The values in the table were not taken from experiment but calculated with PBEsol+U in SIESTA: they gave the maximum atomic spin moments of 10 crystals of three elements. We took the crystal structures as previously relaxed with PBE. We obtained the mean atomic mass from the formula of each crystal, not from the calculations.

| crystal | structure | max. spin moment of an atom (μB) | mean atomic mass (u) |
|---|---|---|---|
| NaMnF4 | P2_1/c | 3.78 | 25.65 |
| HfMnO3 | R3c | 4.57 | 56.29 |
| La3TiO6 | Pm | 0.73 | 56.06 |
| SrCrO2 | P4/mmm | 3.55 | 42.90 |
| BiFeO3 | R3c | 4.05 | 62.56 |
| CaMnF4 | I4/mcm | 4.73 | 28.50 |
| MgNiO2 | P3m1 | 1.72 | 28.75 |
| Mg4MnO5 | R-3m | 4.64 | 23.22 |
| MnNi6O8 | R-3m | 3.14 | 35.67 |
| VP2O7 | P2_1 | 1.00 | 22.49 |

The largest maximum atomic spin moment in the table belonged to CaMnF4, at 4.73 μB, while La3TiO6 had the smallest maximum atomic spin moment, at 0.73 μB. We found no clear connection between mean atomic mass and maximum atomic spin moment among these crystals.